Below are the minimum direct gap, mean nearest-neighbour distance and density of 12 crystals that contain lithium, as calculated using r2SCAN in the unnamed plane-wave code. The mean atomic mass is not a calculated result: it follows directly from the chemical formula.

| crystal | structure | mean atomic mass (u) | minimum direct gap (eV) | mean nearest-neighbour distance (Å) | density (g/cm³) |
|---|---|---|---|---|---|
| LiIn2CuSe4 | I-4 | 77.00 | 0.819 | 2.488 | 5.047 |
| LiInSe2 | R-3m | 69.93 | 1.516 | 2.776 | 5.356 |
| Li2CdSiTe4 | I-42m | 83.10 | 1.655 | 2.620 | 4.512 |
| Li2NiO2 | Immm | 20.91 | 1.690 | 1.900 | 3.774 |
| NaLiCu2O2 | Immm | 31.50 | 1.854 | 1.918 | 3.922 |
| Li2GeS3 | Cc | 30.45 | 2.992 | 2.261 | 2.489 |
| LiTaO3 | P4/mbm | 47.18 | 3.278 | 2.051 | 6.913 |
| LiSn2BiO6 | P4/mmm | 54.93 | 3.653 | 2.163 | 7.016 |
| LiNb2HO6 | R3 | 28.98 | 3.693 | 1.739 | 4.959 |
| Li2NbSbO6 | R3 | 32.45 | 3.777 | 1.958 | 5.184 |
| LiNbO3 | P2_1/c | 29.57 | 3.885 | 1.898 | 4.092 |
| Li4HfCO6 | C2 | 26.19 | 5.027 | 1.689 | 4.042 |

Broadly, mean nearest-neighbour distance and minimum direct gap move in opposite directions: where the mean nearest-neighbour distance is larger, the minimum direct gap is usually smaller. LiSn2BiO6 and Li2NiO2 are an exception: the mean nearest-neighbour distance of LiSn2BiO6 is larger (2.163 Å against 1.900 Å), but its minimum direct gap of 3.653 eV is larger than that of Li2NiO2 (1.690 eV). The comparison of LiTaO3 with NaLiCu2O2 also runs counter to the pattern. The mean nearest-neighbour distance is larger for LiTaO3 (2.051 Å against 1.918 Å), whereas the minimum direct gap of LiTaO3 is larger (3.278 eV against 1.854 eV). At the top of the range for minimum direct gap is Li4HfCO6, with 5.027 eV. At the bottom is LiIn2CuSe4, with 0.819 eV. NaLiCu2O2 and LiNbO3 have nearly the same mean nearest-neighbour distance (1.918 Å and 1.898 Å) but clearly different minimum direct gaps (1.854 eV and 3.885 eV).